### Calculated electron affinity, mean nearest-neighbour distance and ionisation energy across films that contain antimony

The values of electron affinity, mean nearest-neighbour distance and ionisation energy in the table come from PBEsol calculations in the unnamed plane-wave code on 7 films that contain antimony.

```
crystal            crystal structure                    film  electron affinity (eV)  mean nearest-neighbour distance (Å)  ionisation energy (eV)
BSbO4(110)                  I4_1/amd                   6.7 Å                   6.593                                 1.60                    8.06
LaSbO4(010)                     Pbcn                  12.9 Å                   2.561                                 2.03                    5.33
Ga2SbAs(11-20)                     –  8 Å, As at the surface                   3.992                                 2.49                    4.73
GaAlSb2(110)                   I-42d                   4.3 Å                   3.827                                 2.61                    4.99
AlSb(110)                zinc blende                  10.9 Å                   4.423                                 2.65                    4.87
In4CdSb4S(11-20)                 R3m                   4.5 Å                   3.725                                 2.68                    4.92
AlGaIn3Sb5(11-20)                R3m                   6.8 Å                   4.597                                 2.74                    4.68
```

Crystals with a higher ionisation energy mostly have a smaller mean nearest-neighbour distance. An exception is In4CdSb4S(11-20), whose ionisation energy of 4.92 eV is higher than that of Ga2SbAs(11-20) (4.73 eV), while its mean nearest-neighbour distance, 2.68 Å, is larger than that of Ga2SbAs(11-20), 2.49 Å. Of all entries, AlGaIn3Sb5(11-20) has the largest mean nearest-neighbour distance, at 2.74 Å, and BSbO4(110) has the smallest, at 1.60 Å.